For 13 antimony-doped crystals I calculated the maximum gap near the Fermi level and distance to the site's neighbours with PBEsol, using VASP, and the following table sets out the results.

| crystal | crystal structure | defect | max. gap near the Fermi level (eV) | mean distance to neighbours (Å) |
|---|---|---|---|---|
| FePI | Pmn2_1 | Sb-doped, cell of 24 atoms | 0.24 | 2.48 |
| CdSe | zinc blende | Sb-doped, cell of 32 atoms | 0.24 | 2.73 |
| Si | P6_3/mmc | Sb-doped, −1.5% biaxial strain in the (0001) plane, cell of 36 atoms | 0.29 | 2.54 |
| ZrHf2S6 | – | Sb-doped, sheet, cell of 27 atoms | 0.43 | 2.95 |
| ZnCdTe2 | P3m1 | Sb-doped, cell of 36 atoms | 0.48 | 2.72 |
| Si5SnC6 | P3m1 | Sb-doped, cell of 48 atoms | 0.65 | 2.09 |
| CaCd2P2 | P-3m1 | Sb-doped, cell of 30 atoms | 0.74 | 2.89 |
| ZrCoBi | half-Heusler | Sb-doped, cell of 24 atoms | 0.99 | 2.61 |
| TiSi4C5 | R3m | Sb-doped, cell of 40 atoms | 1.46 | 2.08 |
| ZrTi2Pb3O9 | P4mm | Sb-doped, cell of 30 atoms | 1.91 | 2.19 |
| HfSn3O8 | C222 | Sb-doped, cell of 48 atoms | 2.11 | 2.06 |
| SiGeO4 | I-4 | Sb-doped, cell of 30 atoms | 2.40 | 1.98 |
| SiO2 | P4_12_12 | Sb-doped, cell of 24 atoms | 3.22 | 1.98 |

If I average the maximum gap near the Fermi level over the 4 crystals that contain oxygen, I get 2.41 eV. For the rest the mean is 0.61 eV. Where the maximum gap near the Fermi level is larger, the distance to the site's neighbours is mostly smaller. I would point to Sb-doped CaCd2P2 and Sb-doped FePI as a case that goes against this. Although Sb-doped CaCd2P2 has the larger maximum gap near the Fermi level (0.74 eV, compared with 0.24 eV), its distance to the site's neighbours (2.89 Å) is larger than that of Sb-doped FePI (2.48 Å).